### Density of states near the Fermi level and defect formation energy, computed for point defects in crystals that contain tin

This table contains 9 point defects in crystals that contain tin with their density of states near the Fermi level and defect formation energy, calculated with PBE in GPAW 26.7.0.

| crystal | crystal structure | defect | DOS within 0.4 eV of the Fermi level (states/eV per atom) | defect formation energy (eV) |
|---|---|---|---|---|
| CuAuSn2 | R3 | Cu vacancy (site 1 of 3), cell of 23 atoms | 0.381 | 0.23 |
| Nb6SnPb | Pm-3 | Nb-on-Sn antisite, cell of 32 atoms | 0.988 | 0.20 |
| Si2Ge5Sn | P3m1 | Si vacancy (next to 1 Ge and 3 Sn), cell of 31 atoms | 0.176 | 1.14 |
| AgSnSe2 | R-3m | Se-on-Sn antisite, cell of 28 atoms | 0.292 | 1.67 |
| Ge3Sn | P3m1 | Sn interstitial, cell of 33 atoms | 0.211 | 0.71 |
| Si3Ge2SnC2 | P3m1 | Si-on-Ge antisite (3-fold site), cell of 32 atoms | 0.092 | −0.20 |
| SiSn | R3m | Sn vacancy (next to 1 Si and 3 Sn), cell of 31 atoms | 0.256 | 1.25 |
| AgSn2 | fluorite | Sn interstitial, cell of 25 atoms | 0.434 | 0.89 |
| KInSn | half-Heusler | Sn vacancy, cell of 23 atoms | 0.276 | −0.15 |

The highest density of states near the Fermi level in the table is that of the Nb-on-Sn antisite in Nb6SnPb (0.988 states/eV per atom), the lowest that of the Si-on-Ge antisite in Si3Ge2SnC2 (0.092 states/eV per atom). Across the listed crystals, defect formation energy and density of states near the Fermi level vary without a clear connection. Crystals that contain germanium (3 entries) have a mean density of states near the Fermi level of 0.160 states/eV per atom, the others one of 0.438 states/eV per atom.

Neutral defects only. Atoms added or removed are exchanged with the pure elements.